Maximum atomic spin moment, formation energy and volume per atom of crystals of space group Pmn2_1, calculated values

For this sheet I ran PBE calculations in VASP on 14 crystals of space group Pmn2_1. The table gives the resulting maximum atomic spin moment, formation energy and volume per atom. I did not calculate the mean atomic mass. It is fixed by the chemical formula alone.

\begin{tabular}{lrrrr}
\hline
crystal & max. spin moment of an atom (μB) & formation energy (eV/atom) & mean atomic mass (u) & volume per atom (Å³) \\
\hline
Cs7CrAs4 & 0.00 & -0.296 & 106.84 & 52.9 \\
Rb7CrAs4 & 1.49 & -0.265 & 79.16 & 37.5 \\
Rb7CrP4 & 1.05 & -0.218 & 64.51 & 35.3 \\
K7MnAs4 & 2.52 & -0.321 & 52.36 & 33.1 \\
K6NaCrAs4 & 1.47 & -0.329 & 50.77 & 32.0 \\
Na7CrP4 & 1.28 & -0.341 & 28.07 & 21.7 \\
CoAgSnSb & 0.70 & 0.121 & 101.82 & 19.7 \\
MnCu2GeS4 & 4.15 & -0.406 & 47.86 & 19.4 \\
CrFeBSb & 2.14 & 0.228 & 60.10 & 13.8 \\
Nb2MnNi6As4 & 2.59 & -0.253 & 68.66 & 13.7 \\
Ca2CoNi6P4 & 0.00 & -0.743 & 47.32 & 13.4 \\
Co2SiGe & 0.37 & -0.353 & 54.65 & 12.4 \\
MgCuO2 & 0.53 & -1.500 & 29.96 & 12.0 \\
CrCoP & 1.87 & -0.586 & 47.30 & 11.2 \\
\hline
\end{tabular}

The mean maximum atomic spin moment is 3.09 μB among the 3 crystals that contain manganese and 0.99 μB among the others. Knowing the formation energy of a crystal in this table tells me little about its maximum atomic spin moment.